The table lists the Debye temperature and elastic constant C11 of 9 crystals that contain cobalt. All values were calculated with BEEF-vdW in VASP.

\begin{tabular}{lrr}
\hline
crystal & elastic Debye temperature (K) & C11 (GPa) \\
\hline
Al4Co2RhRu (I4/mmm) & 579 & 344.4 \\
Al4Co2AgRu (I4/mmm) & 497 & 271.4 \\
GaFeCo2 (Heusler) & 464 & 245.3 \\
Fe2CoGe (F-43m) & 442 & 237.4 \\
InFeCo2 (Heusler) & 369 & 198.3 \\
Fe2CoSn (F-43m) & 362 & 185.2 \\
FeCo2Pb (Heusler) & 270 & 162.9 \\
In2Co (P4/mmm) & 283 & 149.1 \\
Fe2CoPb (F-43m) & 258 & 141.5 \\
\hline
\end{tabular}

Of all entries, Al4Co2RhRu has the highest Debye temperature (579 K). Fe2CoPb has the lowest (258 K). The Debye temperature tends to be higher in crystals whose elastic constant C11 is higher.

The tendency does not hold for FeCo2Pb and In2Co. Although the elastic constant C11 of FeCo2Pb is higher (162.9 GPa against 149.1 GPa), its Debye temperature is lower (270 K against 283 K). Down the group, the Debye temperature falls at each step: Fe2CoGe 442 K, Fe2CoSn 362 K, Fe2CoPb 258 K.